For 9 crystals of space group P6/mmm I have put together the Fermi velocity, mean nearest-neighbour distance and density of states near the Fermi level below. None of these numbers are measured. They come from PBE+D3 calculations run in CP2K.

| crystal | mean Fermi velocity (×10⁵ m/s) | mean nearest-neighbour distance (Å) | DOS within 0.2 eV of the Fermi level (states/eV per atom) |
|---|---|---|---|
| LaZn2 | 3.983 | 2.860 | 0.844 |
| BaLi2 | 4.665 | 3.360 | 0.697 |
| BaAu2 | 7.070 | 3.034 | 0.307 |
| BaC2 | 8.461 | 2.145 | 0.244 |
| BaTl2 | 5.605 | 3.343 | 0.813 |
| BaSb2 | 4.947 | 3.260 | 0.567 |
| CaGa2 | 6.916 | 2.753 | 0.449 |
| NaAu2 | 12.811 | 2.775 | 0.239 |
| KAu2 | 10.010 | 2.949 | 0.205 |

As a rough guide, the crystals whose Fermi velocity is higher are mostly the ones whose density of states near the Fermi level is lower. Compare BaTl2 with BaLi2: the Fermi velocity is 5.605 ×10⁵ m/s for BaTl2 and 4.665 ×10⁵ m/s for BaLi2, so BaTl2 has the higher Fermi velocity. Even so, its density of states near the Fermi level of 0.813 states/eV per atom is higher than the 0.697 states/eV per atom of BaLi2. NaAu2 has the highest Fermi velocity in the table, at 12.811 ×10⁵ m/s. The lowest Fermi velocity belongs to LaZn2, at 3.983 ×10⁵ m/s. The 3 crystals that contain gold have a mean Fermi velocity of 9.964 ×10⁵ m/s, the others one of 5.763 ×10⁵ m/s.